**Crystals of space group P-6: formation energy and volume per atom**

Calculated values (PBEsol, VASP) of the formation energy and volume per atom are listed for 8 crystals of space group P-6.

| crystal | formation energy (eV/atom) | volume per atom (Å³) |
|---|---|---|
| V3Al3N8 | −0.96 | 12.4 |
| V3B3N8 | −0.69 | 9.6 |
| V3Ga3N8 | −0.57 | 12.8 |
| Pt4SiGe | −0.52 | 14.8 |
| TaPt6SiGe | −0.45 | 15.5 |
| Hf3Zn2Ga3Co | −0.41 | 15.9 |
| V3In3N8 | −0.30 | 14.7 |
| SrTiZn6Ge3 | −0.20 | 17.2 |

The formation energy tends to be higher where the volume per atom is larger. An exception: the volume per atom of TaPt6SiGe is larger than that of V3In3N8 (15.5 Å³ against 14.7 Å³), but its formation energy is lower (−0.45 eV/atom against −0.30 eV/atom). The 4 crystals that contain vanadium have a mean volume per atom of 12.4 Å³, the others one of 15.8 Å³.